Listed below are the formation energy and mean nearest-neighbour distance of 20 crystals that contain copper, as calculated using PBEsol and the CP2K 2026.2 code. Unlike the other columns, the mean atomic mass is determined by the formula alone and is not a result of the calculations.

```json
[
  {"crystal": "Cu3Pt2 (P-3m1)", "formation energy (eV/atom)": 0.179, "mean atomic mass (u)": 116, "mean nearest-neighbour distance (Å)": 2.4705},
  {"crystal": "InCuAg4Sn2 (Pm)", "formation energy (eV/atom)": 0.029, "mean atomic mass (u)": 106, "mean nearest-neighbour distance (Å)": 2.7786},
  {"crystal": "Cu5AuSn6 (P-3m1)", "formation energy (eV/atom)": -0.032, "mean atomic mass (u)": 102, "mean nearest-neighbour distance (Å)": 2.6371},
  {"crystal": "NiCu3Pt2 (Cm)", "formation energy (eV/atom)": -0.081, "mean atomic mass (u)": 107, "mean nearest-neighbour distance (Å)": 2.5453},
  {"crystal": "CuAuSn2 (P3m1)", "formation energy (eV/atom)": -0.100, "mean atomic mass (u)": 124, "mean nearest-neighbour distance (Å)": 2.6778},
  {"crystal": "AlCu (CsCl type)", "formation energy (eV/atom)": -0.158, "mean atomic mass (u)": 45, "mean nearest-neighbour distance (Å)": 2.5723},
  {"crystal": "Cu2GeSe3 (Cm)", "formation energy (eV/atom)": -0.160, "mean atomic mass (u)": 73, "mean nearest-neighbour distance (Å)": 2.3878},
  {"crystal": "Al2Cu (I4/mcm)", "formation energy (eV/atom)": -0.170, "mean atomic mass (u)": 39, "mean nearest-neighbour distance (Å)": 2.5243},
  {"crystal": "Al8Cu3Ru (C222)", "formation energy (eV/atom)": -0.229, "mean atomic mass (u)": 42, "mean nearest-neighbour distance (Å)": 2.5281},
  {"crystal": "Al4CuRu (P4/mmm)", "formation energy (eV/atom)": -0.229, "mean atomic mass (u)": 45, "mean nearest-neighbour distance (Å)": 2.5187},
  {"crystal": "Al8CoCu3 (C222)", "formation energy (eV/atom)": -0.230, "mean atomic mass (u)": 39, "mean nearest-neighbour distance (Å)": 2.4688},
  {"crystal": "Al5CuIr (Cm)", "formation energy (eV/atom)": -0.309, "mean atomic mass (u)": 56, "mean nearest-neighbour distance (Å)": 2.5868},
  {"crystal": "Al5CuPt (Cm)", "formation energy (eV/atom)": -0.341, "mean atomic mass (u)": 56, "mean nearest-neighbour distance (Å)": 2.6018},
  {"crystal": "BaSrCu2Ge6 (Amm2)", "formation energy (eV/atom)": -0.371, "mean atomic mass (u)": 79, "mean nearest-neighbour distance (Å)": 2.6689},
  {"crystal": "Al6Cu3PtRu2 (P4/mmm)", "formation energy (eV/atom)": -0.527, "mean atomic mass (u)": 62, "mean nearest-neighbour distance (Å)": 2.5790},
  {"crystal": "SrCu7O12 (Im-3)", "formation energy (eV/atom)": -0.774, "mean atomic mass (u)": 36, "mean nearest-neighbour distance (Å)": 1.9240},
  {"crystal": "GaCuO2 (R-3m)", "formation energy (eV/atom)": -1.341, "mean atomic mass (u)": 41, "mean nearest-neighbour distance (Å)": 1.8942},
  {"crystal": "AlInCu2O4 (P-3m1)", "formation energy (eV/atom)": -1.501, "mean atomic mass (u)": 42, "mean nearest-neighbour distance (Å)": 1.9083},
  {"crystal": "AlGaCu2O4 (P-3m1)", "formation energy (eV/atom)": -1.708, "mean atomic mass (u)": 36, "mean nearest-neighbour distance (Å)": 1.8871},
  {"crystal": "CuScO2 (R-3m)", "formation energy (eV/atom)": -2.418, "mean atomic mass (u)": 35, "mean nearest-neighbour distance (Å)": 1.8988}
]
```

Of all entries, Cu3Pt2 shows the highest formation energy, 0.179 eV/atom, and CuScO2 the lowest, -2.418 eV/atom. The mean atomic mass tends to be higher where the formation energy is higher, although the trend is not strict. Not all crystals follow this pattern. The formation energy is higher for Al2Cu (-0.170 eV/atom) than for Al6Cu3PtRu2 (-0.527 eV/atom), whereas the mean atomic mass of Al2Cu (39 u) is lower than that of Al6Cu3PtRu2 (62 u). The mean formation energy is -1.548 eV/atom for the 5 crystals that contain oxygen and -0.182 eV/atom for the rest of the set.